In the table that follows, 6 crystals of space group Immm are listed together with their transverse speed of sound, shear modulus and formation energy. These values were not measured but calculated, with PBEsol in the unnamed code.

| crystal | transverse speed of sound (km/s) | shear modulus (GPa) | formation energy (eV/atom) |
|---|---|---|---|
| K5NaMnCl8 | 2.176 | 9.8 | -1.789 |
| Li9BiSb2 | 2.530 | 26.1 | -0.625 |
| Sn3PbSeS3 | 2.267 | 31.7 | -0.482 |
| Mn3Fe6SiGe2 | 2.923 | 73.2 | -0.250 |
| Al2InFe3Co6 | 3.397 | 94.3 | -0.199 |
| PdW2B2 | 3.104 | 141.8 | -0.259 |

Among the crystals of the table, Al2InFe3Co6 had the highest formation energy, at -0.199 eV/atom, and K5NaMnCl8 the lowest, at -1.789 eV/atom. The transverse speed of sound and the formation energy went largely together: a higher transverse speed of sound usually came with a higher formation energy. An exception was found in Li9BiSb2 and Sn3PbSeS3. Although the transverse speed of sound was higher for Li9BiSb2 (2.530 km/s) than for Sn3PbSeS3 (2.267 km/s), the formation energy of Li9BiSb2 was lower: -0.625 eV/atom against -0.482 eV/atom.